We calculated the ionisation energy and minimum direct gap of 12 films with (100) faces with r2SCAN+D3(BJ), using VASP. The results are given in the table. We took the structures from earlier relaxations with PBE.

\begin{tabular}{lrrrr}
\hline
crystal & crystal structure & film & ionisation energy (eV) & minimum direct gap (eV) \\
\hline
BaCdSbF(100) & P4/nmm & 7.0 Å & 3.4 & 0.8 \\
CuSbS2(100) & Pnma & 9.2 Å & 4.6 & 0.5 \\
In3SbP2(100) & I-4m2 & 6.6 Å & 4.9 & 0.9 \\
In2AsP(100) & Pmn2\_1 & 8.6 Å & 5.3 & 1.3 \\
AgInTe2(100) & P-42\_1m & 14.7 Å & 5.4 & 1.1 \\
CdHg4Se5(100) & I-4m2 & 8.9 Å & 5.7 & 0.9 \\
Al2GaAs2N(100) & Imm2 & 3.8 Å & 5.9 & 2.8 \\
ZnCd2S3(100) & I-4m2 & 8.1 Å & 6.2 & 2.2 \\
MgH2(100) & rutile & 6.8 Å & 6.3 & 4.1 \\
CdSO4(100) & Pmn2\_1 & 13.2 Å & 8.0 & 3.7 \\
SnSiO4(100) & I-4 & 8.0 Å & 8.8 & 3.6 \\
SiO2(100) & rutile & 8.5 Å & 9.1 & 5.3 \\
\hline
\end{tabular}

At 5.3 eV, the minimum direct gap of SiO2(100) is the largest in the set. The minimum direct gap of CuSbS2(100) is the smallest, at 0.5 eV. Where the ionisation energy is higher, the minimum direct gap is usually larger too.

For CdHg4Se5(100) and In2AsP(100) the order is not as expected. CdHg4Se5(100) has a higher ionisation energy (5.7 eV against 5.3 eV) and a smaller minimum direct gap (0.9 eV against 1.3 eV). A second deviation occurs for SnSiO4(100) and MgH2(100). Although the ionisation energy of SnSiO4(100) is higher (8.8 eV against 6.3 eV), its minimum direct gap is smaller (3.6 eV against 4.1 eV). The 3 crystals that contain oxygen have a mean minimum direct gap of 4.2 eV. The others have a mean of 1.6 eV.